This table holds the minimum direct gaps of 10 crystals of three elements. The numbers come from PBEsol calculations run in FLEUR. The crystal structures were relaxed beforehand with another method, r2SCAN. Note the difference: the mean atomic mass is not computed. It is fixed by the formula.

\begin{tabular}{lrr}
\hline
crystal & minimum direct gap (eV) & mean atomic mass (u) \\
\hline
AlGa2Sb3 (P3m1) & 0.180 & 89 \\
Al3As2N (I-4m2) & 0.219 & 41 \\
KGeI3 (cubic perovskite) & 0.411 & 98 \\
Y2CdS4 (spinel) & 0.999 & 60 \\
RbCdBr3 (cubic perovskite) & 1.146 & 88 \\
TiSnBr6 (Fm-3m) & 1.333 & 81 \\
Rb2TiCl6 (Fm-3m) & 2.123 & 48 \\
CaMgS2 (P4/mmm) & 2.184 & 32 \\
Si2SnC3 (P6\_3mc) & 2.416 & 35 \\
Rb2SiF6 (Fm-3m) & 7.308 & 35 \\
\hline
\end{tabular}

Compare the minimum direct gap and mean atomic mass columns. Mostly, where the minimum direct gap is larger, the mean atomic mass is lower. Not all crystals follow it. RbCdBr3 has a larger minimum direct gap than Al3As2N, 1.146 eV versus 0.219 eV. Its mean atomic mass, however, is higher: 88 u versus 41 u.